The table below lists 6 elemental crystals with their elastic constant C13, heat capacity at 300 K, entropy at 298 K and Grüneisen parameter, all calculated with r2SCAN in VASP 6.6.1.

| crystal | C13 (GPa) | isobaric heat capacity at 300 K (J/(K·mol of atoms)) | entropy at 298 K (J/(K·mol of atoms)) | Grüneisen parameter at 300 K |
|---|---|---|---|---|
| Os (hcp) | 244.58 | 24 | 32.10 | 2.22 |
| Re (hcp) | 239.53 | 25 | 37.27 | 2.51 |
| Ir (hcp) | 255.03 | 25 | 37.85 | 2.73 |
| Te (P3_121) | 17.03 | 25 | 50.63 | 0.98 |
| Sc (hcp) | 28.67 | 25 | 34.30 | 0.80 |
| Pd (P6_3/mmc) | 143.02 | 26 | 38.08 | 2.36 |

Crystals with a higher elastic constant C13 tend to have a larger Grüneisen parameter as well, though not in every case. One exception is Os compared with Re: Os has the higher elastic constant C13 of the two (244.58 GPa against 239.53 GPa), yet its Grüneisen parameter is smaller (2.22 against 2.51). Looking at the elastic constant C13, Ir comes out on top with 255.03 GPa, and Te comes last with 17.03 GPa.